Point defects in crystals that contain molybdenum: change in volume per atom and maximum gap near the Fermi level

This table covers 7 point defects in crystals that contain molybdenum. Listed are change in volume per atom and maximum gap near the Fermi level, calculated at the r2SCAN+D3(BJ) level with VASP 6.6.1.

| crystal | crystal structure | defect | change in volume (%) | max. gap near the Fermi level (eV) |
|---|---|---|---|---|
| Mo2Se3S | P3m1 | P-doped, cell of 24 atoms | -0.8 | 0.446 |
| W3MoSe6S2 | P3m1 | 16.7% Br | 0.8 | 0.543 |
| Mo2TeSe3 | P-6m2 | Cl-doped, cell of 36 atoms | -1.4 | 0.601 |
| W2Mo2Se3S5 | P3m1 | 11.1% Sb | 0.9 | 0.622 |
| MoTeSe | R3m | P-doped, cell of 48 atoms | -1.2 | 0.727 |
| WMoSe2S2 | R3m | Cl-doped, cell of 24 atoms | 0.0 | 0.740 |
| MoS2 | R3m | 3.12% As | -0.3 | 0.867 |

At the top of the maximum gap near the Fermi level range is MoS2 with 3.12% As with 0.867 eV. At the bottom is P-doped Mo2Se3S with 0.446 eV. In this table, maximum gap near the Fermi level and change in volume per atom show no clear relation. P-doped MoTeSe (maximum gap near the Fermi level 0.727 eV, change in volume per atom -1.2 %) and Cl-doped WMoSe2S2 (maximum gap near the Fermi level 0.740 eV, change in volume per atom 0.0 %) match closely in maximum gap near the Fermi level but not in change in volume per atom.